### Formation energy, density and volume per atom across crystals that contain tellurium

What the table holds is the formation energy, density and volume per atom of 11 crystals that contain tellurium, and every value comes from a SevenNet-0 calculation run in SevenNet 0.13.0.

| crystal | formation energy (eV/atom) | density (g/cm³) | volume per atom (Å³) |
|---|---|---|---|
| Hf2Te2SeS (C2/m) | −1.13 | 7.136 | 28.05 |
| ZnCdHg2Te4 (Pmm2) | −0.33 | 6.501 | 34.78 |
| LaTe (rock salt) | −1.60 | 6.478 | 34.16 |
| CdHgTeSe (R3m) | −0.36 | 6.436 | 33.52 |
| Nd2TeS2 (P-3m1) | −1.90 | 5.478 | 29.12 |
| Zn6Te3SeS2 (P31m) | −0.58 | 5.007 | 25.38 |
| Cd3TeS2 (P3m1) | −0.56 | 4.989 | 29.34 |
| Li2Ga2TeSe3 (C2) | −0.84 | 4.191 | 25.65 |
| Ba2CuTe3 (P-6) | −0.99 | 4.161 | 47.95 |
| MgTe (zinc blende) | −0.90 | 3.655 | 34.51 |
| Mg2TeS (R3m) | −1.10 | 3.048 | 28.37 |

As for volume per atom and formation energy, I can't see a clear link between them in these numbers.